Values of change in volume per atom and substitution energy obtained for bromine-doped crystals that contain sulfur

For 13 bromine-doped crystals that contain sulfur, the change in volume per atom and substitution energy were calculated with PBE using VASP, and the results are given in the following table.

```
crystal	crystal structure	defect	change in volume (%)	substitution energy (eV)
BaSeS	Cc	Br-doped, cell of 24 atoms	1.1	-0.571
NaS	P6_3/mmc	Br-doped, cell of 32 atoms	2.1	-0.468
Cd4Se3S	P-43m	Br-doped, cell of 32 atoms	2.9	0.273
Cd3TeSeS	P3m1	Br-doped, cell of 36 atoms	2.8	0.319
S	P3_121	Br-doped, cell of 27 atoms	18.4	0.588
Cr4AlCuS8	F-43m	Br-doped, cell of 28 atoms	1.0	0.786
Pt3Bi2S2	I2_13	Br-doped, cell of 28 atoms	1.6	0.927
Cu3AuSO	R3m	Br-doped, cell of 24 atoms	-2.8	1.209
NiPS	P2_13	Br-doped, cell of 24 atoms	2.5	1.265
Mg4Te2SeS	Pm	Br-doped, cell of 32 atoms	1.6	1.268
ZnS	wurtzite	Br-doped, cell of 36 atoms	2.9	1.919
Hf2CS	R-3m	Br-doped, cell of 28 atoms	1.7	2.328
Hf2S	P6_3/mmc	Br-doped, cell of 24 atoms	1.0	2.485
```

The substitution energy and the change in volume per atom did not appear to be related in any clear way for these crystals. No crystal in the table exceeded Br-doped Hf2S in substitution energy (2.485 eV), and none fell below Br-doped BaSeS (−0.571 eV). Each defect was neutral, and its energy was defined for atoms exchanged with the pure elements.